Formation energy, density, mean nearest-neighbour distance and band gap across crystals that contain sulfur

Below are 9 crystals that contain sulfur with their formation energy, density, mean nearest-neighbour distance and band gap, calculated with r2SCAN using VASP.

\begin{tabular}{lrrrrr}
\hline
crystal & structure & formation energy (eV/atom) & density (g/cm³) & mean nearest-neighbour distance (Å) & band gap (eV) \\
\hline
Sn4SeS3 & C2/m & -0.39 & 5.355 & 2.908 & 0.000 \\
CdPbS2 & I4/mcm & -0.58 & 6.995 & 2.732 & 0.374 \\
InS & I4/mcm & -0.58 & 4.758 & 2.697 & 0.430 \\
Cd3SeS2 & Cmc2\_1 & -0.78 & 5.003 & 2.566 & 1.433 \\
MgCdS2 & P3m1 & -1.22 & 3.468 & 2.475 & 2.483 \\
BaS2 & Immm & -1.65 & 3.642 & 2.472 & 1.305 \\
Hf2Sn2TeSe4S3 & P1 & -0.77 & 4.825 & 2.468 & 1.089 \\
Li2CdSnS4 & I-42m & -1.03 & 3.419 & 2.429 & 2.404 \\
Ca2AgAu3Si2S8 & P2 & -0.91 & 4.918 & 2.280 & 1.343 \\
\hline
\end{tabular}

Of all entries, Sn4SeS3 has the highest formation energy (-0.39 eV/atom) and BaS2 the lowest formation energy (-1.65 eV/atom). Crystals with a higher formation energy tend to have a smaller band gap. Cd3SeS2 and BaS2 go against this. Cd3SeS2 has the higher formation energy (-0.78 eV/atom against -1.65 eV/atom), yet its band gap is larger (1.433 eV against 1.305 eV). Crystals that contain selenium (3 of them) average -0.65 eV/atom in formation energy, against -0.99 eV/atom for the remainder.